Distance to the site's neighbours and change in volume per atom of point defects in crystals that contain oxygen

The table lists the distance to the site's neighbours and change in volume per atom of 11 point defects in crystals that contain oxygen, calculated with LDA in Quantum ESPRESSO.

```
crystal    crystal structure                                        defect  mean distance to neighbours (Å)  change in volume (%)
LaCrO3                  Pnma                                       4.17% N                             1.85                −0.332
Zn3CdO4                 P3m1                                      16.7% Al                             1.85                 0.361
Si3SnO8                 Cmmm                                       6.25% N                             1.85                 0.918
MgZnO2                  P3m1                                      16.7% Ga                             1.95                 1.337
ScIn3O6                   R3                    Zr-doped, cell of 40 atoms                             2.10                 1.421
SnO2                  rutile  25% N, +3% biaxial strain in the (001) plane                             2.11                 1.933
Cu2O                   Pn-3m                     F-doped, cell of 24 atoms                             1.95                 2.869
TiO2                  I4/mmm                                      12.5% In                             2.03                 3.639
VO2                   rutile                                         25% W                             1.95                 4.332
Mg2ZnO3                P-3m1                                        25% Al                             1.98                 4.402
Zr2SiGeO8                I-4                    La-doped, cell of 24 atoms                             2.40                 5.558
```

- Crystals with a larger change in volume per atom mostly have a larger distance to the site's neighbours as well.
- VO2 with 25% W and Zr-doped ScIn3O6 run against this tendency. VO2 with 25% W has the larger change in volume per atom, 4.332 % against 1.421 %, but its distance to the site's neighbours, 1.95 Å, is smaller than the 2.10 Å of Zr-doped ScIn3O6.
- Mg2ZnO3 with 25% Al and SnO2 with 25% N deviate too: the larger change in volume per atom belongs to Mg2ZnO3 with 25% Al (4.402 %, against 1.933 % for SnO2 with 25% N), but so does the smaller distance to the site's neighbours (1.98 Å, against 2.11 Å).